### Calculated mean nearest-neighbour distance and surface energy for films that contain tantalum

We calculated the mean nearest-neighbour distance and surface energy of 17 films that contain tantalum with MACE-MPA-0, using MACE, and collected the results in the table below.

```
crystal,crystal structure,film,mean nearest-neighbour distance (Å),surface energy (J/m²)
MgTa2O6(100),P4_2/mnm,9.5 Å,1.94,0.983
YTaO4(010),P2/c,5.5 Å,1.96,0.519
TaNb3O8(010),Cmmm,3.5 Å,1.99,1.225
TaVC(11-20),P3m1,6.0 Å,2.03,2.994
TaVC2(10-10),R-3m,3.5 Å,2.06,2.576
HfTa2Mo2C5(110),C2/m,5.9 Å,2.06,2.713
TaNbN(11-20),P3m1,6.2 Å,2.07,2.320
Ta2NbCN2(010),Amm2,18.5 Å,2.09,2.515
TaMoC2(11-20),P-6m2,8.9 Å,2.13,2.831
ZrTaC2(11-20),R-3m,8.0 Å,2.18,3.008
ZrTa2C3(010),Pmmn,6.8 Å,2.19,1.986
TaNbAl2Fe4(11-20),R-3m,10.4 Å,2.52,2.145
TaNbAsP(010),Imm2,6.8 Å,2.53,2.103
TaAlCoRu(110),P4mm,8.8 Å,2.55,1.993
HfTa2Si6(001),C222,19.9 Å,2.60,1.950
Ta2V(001),Fmmm,19.9 Å,2.64,2.303
TaWMo(11-20),P3m1,9.1 Å,2.70,2.988
```

No clear relation between the surface energy and the mean nearest-neighbour distance was found in this table. The highest surface energy in the table was found for ZrTaC2(11-20), at 3.008 J/m², and the lowest for YTaO4(010), at 0.519 J/m².